# Elastic constant C11, elastic constant C12, elastic constant C44 and elastic constant C13 across elemental crystals

For each of 7 elemental crystals, we calculated the elastic constant C11, elastic constant C12, elastic constant C44 and elastic constant C13 with Tersoff, using LAMMPS.

```
crystal  structure  C11 (GPa)  C12 (GPa)  C44 (GPa)  C13 (GPa)
Si             R-3     155.76         66       29.8      50.23
Ge        P6_3/mmc     156.69         39       53.6      31.26
Ge        P4_32_12      87.90         37       22.9      16.67
Ge          I4/mmm     127.55         43       51.5      23.06
Ge             R-3     126.54         48       26.0      36.87
C              R-3     807.00        124      249.8      97.90
Si          I4/mmm     140.97         55       42.7      56.51
```

Crystals with a higher elastic constant C44 tend to have a higher elastic constant C11 as well, though not without exceptions. Ge (I4/mmm) goes against the trend when set beside Si (R-3). Its elastic constant C44 is higher, 51.5 GPa against 29.8 GPa, while its elastic constant C11 is lower, 127.55 GPa against 155.76 GPa. C has the highest elastic constant C44 in the set, at 249.8 GPa, while the lowest elastic constant C44 belongs to Ge (P4_32_12), at 22.9 GPa.